The table lists 11 crystals of three elements with their band gap, effective electron mass, density and volume per atom, calculated with revPBE+D3(BJ) in CP2K 2026.2.

```
crystal	band gap (eV)	electron mass (mₑ)	density (g/cm³)	volume per atom (Å³)
CsAuI3 (I4/mmm)	0.4	0.15	5.7	41.620
CsAuBr3 (I4/mmm)	0.4	0.14	5.4	34.776
Al3Ga2As5 (I-4m2)	1.3	0.12	4.4	22.368
LiGaSe2 (Ima2)	0.5	0.14	4.4	22.140
ZnSnP2 (I-42d)	1.1	0.09	4.6	22.083
Al2AsP (P3m1)	1.8	0.32	3.2	20.966
Al3AsP2 (P3m1)	1.4	0.32	2.9	20.512
CaPbO2 (Pmma)	1.0	0.21	7.2	16.144
SnSiO4 (P2)	2.6	0.49	4.1	14.175
Si2PbN4 (Cc)	1.0	0.26	6.5	11.737
Zn3N2O8 (P2_1/c)	3.0	0.40	4.4	10.111
```

- Comparing any two crystals, the one with the larger effective electron mass usually has the smaller volume per atom.
- The tendency does not hold for CsAuI3 and ZnSnP2. Although CsAuI3 has the larger effective electron mass, 0.15 mₑ compared with 0.09 mₑ, its volume per atom of 41.620 Å³ is larger than the 22.083 Å³ of ZnSnP2.
- The largest effective electron mass belongs to SnSiO4, at 0.49 mₑ. The smallest belongs to ZnSnP2, at 0.09 mₑ.